PET-OMat-S calculations in UPET 0.3.1 supply the Poisson's ratio and elastic constant C33 for the 13 crystals of four elements of this table.

```
crystal       structure  Poisson's ratio  C33 (GPa)
AlCuBrN             R3m             0.32      51.70
TiAlCoPt           P4mm             0.36     180.26
CoNi2Si3Ge3       I-4m2             0.38     179.06
La3Al2FeO9       P4/mmm             0.21     295.02
Ti3Co3Si2Ge         P-6             0.28     258.82
TiNbMo2O10         P4mm             0.25      50.28
SnPb4TeSe4          R3m             0.28      51.11
MgCdHgS3           P3m1             0.35      84.58
ZrTiSiN             R3m             0.38     253.85
Cd4SnSe3S2         R-3m             0.31      94.61
Al4CoNiRh2       P4/mmm             0.35     229.22
ScGaBi2O6            R3             0.31     141.15
Al4Ga3Sb5As2        R3m             0.25     103.26
```

In this table, the Poisson's ratio and the elastic constant C33 show no clear relation. A mean Poisson's ratio of 0.26 holds for the 3 crystals that contain oxygen, and one of 0.33 for the others.